**Crystals that contain tungsten and their volume per atom, maximum zone-centre phonon frequency without LO shift and minimum optical phonon frequency**

Calculations with PET-MAD-S 1.6 in UPET gave the volume per atom, maximum zone-centre phonon frequency without LO shift and minimum optical phonon frequency of 6 crystals that contain tungsten. The table shows the results. The mean atomic mass is not a calculated result. It follows from the formula.

| crystal | volume per atom (Å³) | max. phonon at Γ, no LO shift (cm⁻¹) | min. optical phonon at Γ (cm⁻¹) | mean atomic mass (u) |
|---|---|---|---|---|
| WMoO6 (Pmm2) | 14.1 | 947.68 | -246.80 | 47 |
| W3SeO12 (Pmm2) | 13.5 | 1038.16 | -131.49 | 51 |
| ZrTiW2N2 (Amm2) | 13.0 | 739.28 | -67.23 | 89 |
| NbW2Mo2 (Fmmm) | 16.3 | 204.32 | 66.41 | 130 |
| W2Mo (Fmmm) | 15.9 | 200.13 | 109.43 | 155 |
| WMoSiGe (P3m1) | 15.4 | 448.51 | 176.57 | 95 |

The volume per atom tends to fall as the maximum zone-centre phonon frequency without LO shift rises. When the maximum zone-centre phonon frequency without LO shift is higher, the volume per atom is mostly smaller. WMoO6 and ZrTiW2N2 go against this trend. WMoO6 has the higher maximum zone-centre phonon frequency without LO shift of the two, 947.68 cm⁻¹ against 739.28 cm⁻¹. Yet its volume per atom is larger: 14.1 Å³ against 13.0 Å³. The volume per atom ranges from 13.0 Å³ for ZrTiW2N2 to 16.3 Å³ for NbW2Mo2. Negative values in the phonon table mark imaginary frequencies. Where they occur, the structure is not stable in this form.